Here are band gap, surface energy and ionisation energy for 10 films with (11-20) faces that contain antimony. None of these are measured. They were calculated with PBE in Quantum ESPRESSO 7.5.

| crystal | crystal structure | film | band gap (eV) | surface energy (J/m²) | ionisation energy (eV) |
|---|---|---|---|---|---|
| CsSbF6(11-20) | R-3 | 8.2 Å | 5.165 | 0.07 | 9.5 |
| Al5SbAs3P(11-20) | R3m | 4.1 Å | 1.878 | 0.51 | 5.6 |
| AlSb(11-20) | wurtzite | 4.4 Å | 1.538 | 0.43 | 5.3 |
| InSb(11-20) | wurtzite | 4.7 Å | 1.400 | 0.27 | 5.0 |
| Al2SbAs(11-20) | P3m1 | 8.4 Å | 1.347 | 0.47 | 5.1 |
| BaCd2Sb2(11-20) | P-3m1 | 4.9 Å | 1.127 | 0.36 | 4.1 |
| Ga3Sb2As(11-20) | P3m1 | 4.3 Å | 1.090 | 0.35 | 5.0 |
| B2SbAs(11-20) | R3m | 3.6 Å | 1.080 | 0.85 | 5.2 |
| In2BiSb(11-20) | R3m | 4.8 Å | 0.885 | 0.24 | 4.6 |
| GaAlSb2(11-20) | P3m1 | 6.6 Å | 0.481 | 0.46 | 5.0 |

Compare band gap and ionisation energy. In most cases, the crystal with the larger band gap also has the higher ionisation energy. The tendency does not hold for InSb(11-20) and B2SbAs(11-20). The band gap is 1.400 eV for InSb(11-20) and 1.080 eV for B2SbAs(11-20). The ionisation energy is 5.0 eV for InSb(11-20) and 5.2 eV for B2SbAs(11-20), so lower for InSb(11-20). The largest band gap in the table belongs to CsSbF6(11-20). The smallest belongs to GaAlSb2(11-20).